The entries of the following table give the elastic constant C11, lattice parameter a and Young's modulus of 9 crystals with the rock-salt structure, as computed with PET-OMat-S in UPET 0.3.1.

| crystal | C11 (GPa) | a (Å) | Young's modulus (GPa) |
|---|---|---|---|
| HfB | 353.6 | 4.8271 | 222 |
| ZrB | 345.7 | 4.9053 | 147 |
| SnP | 148.7 | 5.5977 | 102 |
| SnAs | 163.0 | 5.7966 | 97 |
| GeTe | 119.1 | 6.0010 | 68 |
| LaP | 154.9 | 6.0522 | 101 |
| SnSb | 124.5 | 6.1794 | 65 |
| InTe | 74.2 | 6.2927 | 50 |
| SnBi | 99.5 | 6.3549 | 40 |

In these crystals, a larger lattice parameter a generally goes along with a lower Young's modulus. The trend does not hold for every pair. For LaP the lattice parameter a is 6.0522 Å, larger than the 5.7966 Å of SnAs, but the Young's modulus of LaP is 101 GPa, which is higher than the 97 GPa found for SnAs.